Computed formation energy, bulk modulus, minimum optical phonon frequency and shear modulus of selected crystals that contain indium

Calculated values of formation energy, bulk modulus, minimum optical phonon frequency and shear modulus for 8 crystals that contain indium follow. Method: SevenNet-0. Program: SevenNet.

| crystal | structure | formation energy (eV/atom) | bulk modulus (GPa) | min. optical phonon at Γ (cm⁻¹) | shear modulus (GPa) |
|---|---|---|---|---|---|
| YScInN3 | Imm2 | -1.15 | 165.8 | 120.3 | 79.7 |
| La4InSi4Sn | P4/m | -0.73 | 60.0 | 49.0 | 21.8 |
| Zn2InAgS4 | I-42m | -0.61 | 59.7 | 64.2 | 20.5 |
| InCuSeS | Cc | -0.47 | 52.5 | 52.9 | 16.7 |
| KInPd | half-Heusler | -0.09 | 31.3 | 87.7 | 10.7 |
| YIn7N8 | Cmmm | 0.00 | 154.6 | 96.0 | 64.1 |
| In2Ni3Ag | I4mm | 0.02 | 109.1 | 57.5 | 20.1 |
| InCuAgIr | Pmmm | 0.08 | 134.2 | 81.0 | 29.4 |

For YScInN3 the shear modulus is 79.7 GPa, the highest shear modulus listed. For KInPd it is 10.7 GPa, the lowest shear modulus listed. A higher shear modulus mostly goes with a higher bulk modulus in this table. La4InSi4Sn has a higher shear modulus than In2Ni3Ag (21.8 GPa against 20.1 GPa). Its bulk modulus is nevertheless lower: 60.0 GPa against 109.1 GPa.